### Crystals of four elements: calculated effective electron mass, band gap and density

I ran PBE+U calculations in SIESTA for 13 crystals of four elements, and the table gives the effective electron mass, band gap and density that came out of them.

```
crystal	structure	electron mass (mₑ)	band gap (eV)	density (g/cm³)
MnFeS2O8	Amm2	8.12	2.6	3.49
CsNaMnF6	F-43m	3.81	3.2	3.38
LiCoSeO	R3m	2.74	1.3	5.18
LuV2BiO8	I-4	2.71	2.6	6.76
VCdAsO6	P-1	2.18	1.6	5.01
Na4VInO6	Cm	0.87	2.6	3.11
TaNbCu2O6	R3	0.73	1.2	7.22
SrCaHf2O6	Imm2	0.66	4.1	7.10
YAl2Cu3O6	C2/m	0.56	1.9	4.95
SrCaHf2O6	P4/mmm	0.49	3.6	6.87
BaSrHf2O6	Cmmm	0.48	3.5	7.76
Zr2SnPb3O9	Amm2	0.39	2.6	7.94
Zr2TiPb3O9	Amm2	0.33	2.7	7.71
```

Of all the crystals here, Zr2SnPb3O9 has the highest density (7.94 g/cm³), while Na4VInO6 has the lowest (3.11 g/cm³). As a tendency, the density falls as the effective electron mass rises in this table. Compare LiCoSeO with Na4VInO6. Although LiCoSeO has the larger effective electron mass, 2.74 mₑ against 0.87 mₑ, its density of 5.18 g/cm³ is higher than that of Na4VInO6, 3.11 g/cm³.